Results for films with (110) faces: density of states near the Fermi level and work function

Calculations with WC in SIESTA gave the density of states near the Fermi level and work function of 6 films with (110) faces, which are listed in the table. The calculations used structures relaxed beforehand with PBEsol.

| crystal | crystal structure | film | DOS within 0.2 eV of the Fermi level (states/eV per atom) | work function (eV) |
|---|---|---|---|---|
| Ni3Pd(110) | Pmmm | 6.2 Å | 1.8 | 5.00 |
| NiCu(110) | C2/m | 9.5 Å | 1.2 | 4.33 |
| Ti2CuAu(110) | P4mm | 4.5 Å | 1.2 | 4.14 |
| Ta2RuW(110) | P4/mmm | 4.5 Å | 1.0 | 4.29 |
| Ti2Rh2BiAs(110) | – | 8 Å, Bi at the surface | 0.5 | 3.92 |
| LaSb2(110) | Cmce | 6.6 Å | 0.4 | 3.63 |

Where the work function was larger, the density of states near the Fermi level was usually higher too. An exception appeared between Ta2RuW(110) and Ti2CuAu(110). The work function was 4.29 eV for Ta2RuW(110) and 4.14 eV for Ti2CuAu(110), but the density of states near the Fermi level was 1.0 states/eV per atom and 1.2 states/eV per atom, so the density of states near the Fermi level of Ta2RuW(110) was lower.